For 11 crystals of the Cu3Au type, the table gives density and lattice parameter a as calculated with MS2 in GPAW. The mean atomic mass needs no calculation beyond the formula.

| crystal | mean atomic mass (u) | density (g/cm³) | a (Å) |
|---|---|---|---|
| Mn3Ge | 59.36 | 8.14 | 3.646 |
| Ni3Si | 51.04 | 8.19 | 3.459 |
| GaNi3 | 61.45 | 9.26 | 3.533 |
| Ni3Ge | 62.18 | 9.48 | 3.519 |
| Cu3Pd | 74.26 | 10.10 | 3.655 |
| Cu3Pt | 96.43 | 13.03 | 3.663 |
| Au3Rh | 173.45 | 17.68 | 4.024 |
| MnPt3 | 160.04 | 18.22 | 3.878 |
| InPt3 | 175.01 | 18.40 | 3.983 |
| ZnPt3 | 162.66 | 18.72 | 3.864 |
| CuPt3 | 162.20 | 19.11 | 3.834 |

As a rule, where the lattice parameter a is larger, the mean atomic mass is higher too. Mn3Ge and Ni3Ge run against this: Mn3Ge has the larger lattice parameter a (3.646 Å against 3.519 Å), yet its mean atomic mass is lower (59.36 u against 62.18 u).